**Table of degree of spin polarisation near the Fermi level, maximum atomic spin moment and density of states near the Fermi level: crystals of four elements**

The following table gives degree of spin polarisation near the Fermi level, maximum atomic spin moment and density of states near the Fermi level for 9 crystals of four elements. These are calculated values, obtained with SIESTA 5.4.2 at the WC level. The crystal structures were relaxed beforehand with PBEsol. The mean atomic mass is not a calculated result: it follows directly from the chemical formula.

<table>
<tr><th>crystal</th><th>degree of spin polarisation (%)</th><th>max. spin moment of an atom (μB)</th><th>DOS within 0.2 eV of the Fermi level (states/eV per atom)</th><th>mean atomic mass (u)</th></tr>
<tr><td>Hf3Co3Si2Ge (P-6)</td><td>0</td><td>0.1</td><td>0.7</td><td>93</td></tr>
<tr><td>Ti4CrAlN2 (P-6m2)</td><td>1</td><td>2.4</td><td>0.6</td><td>37</td></tr>
<tr><td>Sr2CrCoO6 (P4/mmm)</td><td>31</td><td>1.8</td><td>0.7</td><td>38</td></tr>
<tr><td>Co2Ni2Pt3Ru (P4mm)</td><td>37</td><td>1.8</td><td>1.2</td><td>115</td></tr>
<tr><td>MgZn2CuO4 (P3m1)</td><td>41</td><td>0.3</td><td>0.4</td><td>35</td></tr>
<tr><td>Mn3Ni3AsP2 (P-6)</td><td>55</td><td>2.4</td><td>0.6</td><td>53</td></tr>
<tr><td>FeCo2Ni2Pt3 (P4mm)</td><td>59</td><td>2.8</td><td>1.2</td><td>110</td></tr>
<tr><td>MnAlFeAs (P2_1)</td><td>59</td><td>2.0</td><td>0.6</td><td>53</td></tr>
<tr><td>RbZrFeAs2 (I-4m2)</td><td>99</td><td>3.0</td><td>0.5</td><td>76</td></tr>
</table>

The degree of spin polarisation near the Fermi level ranges from 0 % for Hf3Co3Si2Ge to 99 % for RbZrFeAs2. The data suggest that the degree of spin polarisation near the Fermi level is generally higher for crystals with a larger maximum atomic spin moment. Ti4CrAlN2 and MgZn2CuO4 are an exception: the maximum atomic spin moment of Ti4CrAlN2 is larger (2.4 μB against 0.3 μB), but its degree of spin polarisation near the Fermi level of 1 % is lower than that of MgZn2CuO4 (41 %). Averaged over the 3 crystals that contain iron, the degree of spin polarisation near the Fermi level is 72 %. For the others the mean is 28 %.